**Calculated volume per atom, bulk modulus and shear modulus of crystals that contain selenium**

Calculations with UPET at the PET-OMAD-S level furnish the volume per atom, bulk modulus and shear modulus of the 15 crystals that contain selenium collected in the following table.

| crystal | structure | volume per atom (Å³) | bulk modulus (GPa) | shear modulus (GPa) |
|---|---|---|---|---|
| AgSe3 | Im-3m | 20.401 | 71.20 | 19.3 |
| Cd8Te6SeS | F-43m | 32.169 | 42.62 | 12.6 |
| CdPb3Se4 | Pm-3m | 27.007 | 50.85 | 23.6 |
| ZnCd4SeS4 | Cm | 24.121 | 60.37 | 19.0 |
| Ge3PbSe4 | Pm-3m | 23.566 | 62.42 | 28.6 |
| Sb3Se8 | R-3 | 25.310 | 41.18 | 14.8 |
| Ti5Se2S2 | C2/m | 16.666 | 70.01 | 42.7 |
| Zn3CdTe2Se2 | Cmm2 | 26.554 | 51.83 | 21.4 |
| Zn2Cd3HgSe6 | Cm | 26.219 | 53.72 | 17.2 |
| BeHg4Te4Se | R3m | 30.869 | 44.51 | 13.2 |
| Zn2Cd2HgSe3S2 | Cm | 24.322 | 58.93 | 20.5 |
| Mg6Se5S | Cm | 25.516 | 47.70 | 12.2 |
| AlInCu2Se4 | I-4 | 22.657 | 64.61 | 22.8 |
| Cd5PbSe6 | P-3m1 | 23.267 | 61.82 | 27.3 |
| FeSeS | Pmn2_1 | 14.409 | 144.97 | 111.3 |

No crystal in the table exceeds FeSeS in shear modulus (111.3 GPa), and none falls below Mg6Se5S (12.2 GPa). Taken as a whole, the table shows the shear modulus increasing with the bulk modulus, albeit not in every case. Compare AgSe3 with CdPb3Se4: the bulk modulus is higher for AgSe3 (71.20 GPa, against 50.85 GPa), whereas the shear modulus is lower (19.3 GPa, against 23.6 GPa). A similar departure is seen for ZnCd4SeS4 relative to Zn3CdTe2Se2: with a bulk modulus of 60.37 GPa against 51.83 GPa, ZnCd4SeS4 has the higher value, and yet its shear modulus is lower, 19.0 GPa compared with 21.4 GPa for Zn3CdTe2Se2.